This table covers 8 crystals that contain silicon. Their formation energy and minimum direct gap were calculated in CP2K at the PBE level.

```
crystal      structure  formation energy (eV/atom)  minimum direct gap (eV)
HfSiGe2O8           C2                       -2.23                    4.157
ZrSi3O8             Pm                       -2.67                    3.954
Hf3Si3N8            R3                       -1.22                    2.828
Ca2TiSiO6       P4/mmm                       -2.95                    2.267
TiSi3O8           Cmmm                       -2.61                    1.685
Si2Ge3PbN8          Pm                       -0.07                    1.413
Ti3Pt3SiGe2      I-4m2                       -0.90                    1.108
SiSn          wurtzite                        0.19                    0.167
```

Crystals with a higher formation energy tend to have a smaller minimum direct gap. Despite a formation energy of -2.23 eV/atom, higher than the -2.95 eV/atom of Ca2TiSiO6, HfSiGe2O8 has a minimum direct gap of 4.157 eV, which is larger than the 2.267 eV of Ca2TiSiO6. The 4 crystals that contain oxygen have a mean formation energy of -2.62 eV/atom, the others -0.50 eV/atom.